Calculated density, mean nearest-neighbour distance and formation energy of crystals of space group Pmmm that contain molybdenum

For 7 crystals of space group Pmmm that contain molybdenum, the table gives the density, mean nearest-neighbour distance and formation energy. These are calculated values, obtained with PBEsol in SIESTA. The mean atomic mass column is read off the formula of each crystal and was not calculated.

\begin{tabular}{lrrrr}
\hline
crystal & density (g/cm³) & mean atomic mass (u) & mean nearest-neighbour distance (Å) & formation energy (eV/atom) \\
\hline
Ti3MoSi4 & 5.143 & 44 & 2.5620 & -0.53 \\
TiAl2Mo & 5.348 & 49 & 2.7042 & -0.29 \\
ZrMo7Si8 & 7.035 & 62 & 2.5203 & -0.16 \\
CoNiMo2 & 10.175 & 77 & 2.6007 & -0.02 \\
Ru3Mo & 11.863 & 100 & 2.6691 & 0.08 \\
AgPtW3Mo3 & 15.364 & 143 & 2.7829 & 0.20 \\
TaW2Mo & 16.691 & 161 & 2.7458 & -0.11 \\
\hline
\end{tabular}

The density is highest for TaW2Mo, at 16.691 g/cm³, and lowest for Ti3MoSi4, at 5.143 g/cm³. The order of the crystals by mean atomic mass is the same as their order by density, with no exception in this table.